### Outward shift of the neighbours, maximum shift of a host atom and gap between filled and empty levels of point defects in crystals that contain zinc from calculation

The table lists the outward shift of the neighbours, maximum shift of a host atom and gap between filled and empty levels of 8 point defects in crystals that contain zinc, calculated with r2SCAN in VASP.

```
crystal     crystal structure                                                defect  mean outward shift of neighbours (Å)  max. shift of a host atom (Å)  gap between filled and empty levels (eV)
MgZnSnO4                 Imma                   Mg-on-Sn antisite, cell of 28 atoms                                 0.027                          0.101                                      0.00
K4ZnP2                   R-3m                    Zn-on-P antisite, cell of 28 atoms                                 0.206                          0.246                                      0.00
Mg5ZnO6                  C2/m            Mg vacancy (site 3 of 3), cell of 23 atoms                                 0.108                          0.142                                      0.00
KZnBi                  P4/nmm                          Zn vacancy, cell of 23 atoms                                -0.029                          0.107                                      0.00
MgZn2Cd3O6               P3m1             O vacancy (site 4 of 6), cell of 35 atoms                                -0.101                          0.518                                      0.18
Zn2Cd4Se5S               P3m1            Se vacancy (site 3 of 5), cell of 35 atoms                                -0.359                          0.595                                      1.39
MgZnCd3Te5                R3m  Te vacancy (next to 3 Cd and 1 Mg), cell of 29 atoms                                -0.289                          0.856                                      1.47
Mg3Zn5O8                   Pm             O vacancy (site 4 of 8), cell of 31 atoms                                -0.172                          0.254                                      2.04
```

Crystals with a larger outward shift of the neighbours tend to have a smaller gap between filled and empty levels. Compared with the Se vacancy in Zn2Cd4Se5S, the O vacancy in Mg3Zn5O8 has a larger outward shift of the neighbours (-0.172 Å against -0.359 Å) but a larger gap between filled and empty levels (2.04 eV against 1.39 eV), contrary to the trend.